## Status of the density of states near the Fermi level and mean nearest-neighbour distance calculations for films that contain nitrogen

In this round I calculated density of states near the Fermi level and mean nearest-neighbour distance for 9 films that contain nitrogen using VASP 6.6.1 with r2SCAN, and I list the values here.

```json
[
  {"crystal": "TaN(11-20)", "crystal structure": "WC type", "film": "5.9 Å", "DOS within 0.2 eV of the Fermi level (states/eV per atom)": 0.54, "mean nearest-neighbour distance (Å)": 2.1098},
  {"crystal": "SrCaN(110)", "crystal structure": "P2/m", "film": "6.3 Å", "DOS within 0.2 eV of the Fermi level (states/eV per atom)": 0.37, "mean nearest-neighbour distance (Å)": 2.3720},
  {"crystal": "MgTaN2(110)", "crystal structure": "P4/mmm", "film": "6.5 Å", "DOS within 0.2 eV of the Fermi level (states/eV per atom)": 0.14, "mean nearest-neighbour distance (Å)": 2.1065},
  {"crystal": "Ti4CN3(11-20)", "crystal structure": "R-3m", "film": "6.0 Å", "DOS within 0.2 eV of the Fermi level (states/eV per atom)": 0.53, "mean nearest-neighbour distance (Å)": 2.0066},
  {"crystal": "HfTiN(010)", "crystal structure": "Cmmm", "film": "3.7 Å", "DOS within 0.2 eV of the Fermi level (states/eV per atom)": 0.98, "mean nearest-neighbour distance (Å)": 2.0947},
  {"crystal": "NbN(11-20)", "crystal structure": "WC type", "film": "5.9 Å", "DOS within 0.2 eV of the Fermi level (states/eV per atom)": 0.61, "mean nearest-neighbour distance (Å)": 2.1149},
  {"crystal": "Nb6C5N(10-10)", "crystal structure": "P-31m", "film": "13.8 Å", "DOS within 0.2 eV of the Fermi level (states/eV per atom)": 0.49, "mean nearest-neighbour distance (Å)": 2.1729},
  {"crystal": "Ta2CN(11-20)", "crystal structure": "P3m1", "film": "8.1 Å", "DOS within 0.2 eV of the Fermi level (states/eV per atom)": 0.33, "mean nearest-neighbour distance (Å)": 2.0082},
  {"crystal": "ZrTi2CN2(110)", "crystal structure": "I4mm", "film": "8.7 Å", "DOS within 0.2 eV of the Fermi level (states/eV per atom)": 0.26, "mean nearest-neighbour distance (Å)": 2.0793}
]
```

Knowing the mean nearest-neighbour distance of a crystal here tells me little about its density of states near the Fermi level. The mean nearest-neighbour distance of MgTaN2(110), 2.1065 Å, is close to that of NbN(11-20), 2.1149 Å. The density of states near the Fermi level is not, since I get 0.14 states/eV per atom and 0.61 states/eV per atom. The density of states near the Fermi level ranges from 0.14 states/eV per atom for MgTaN2(110) to 0.98 states/eV per atom for HfTiN(010).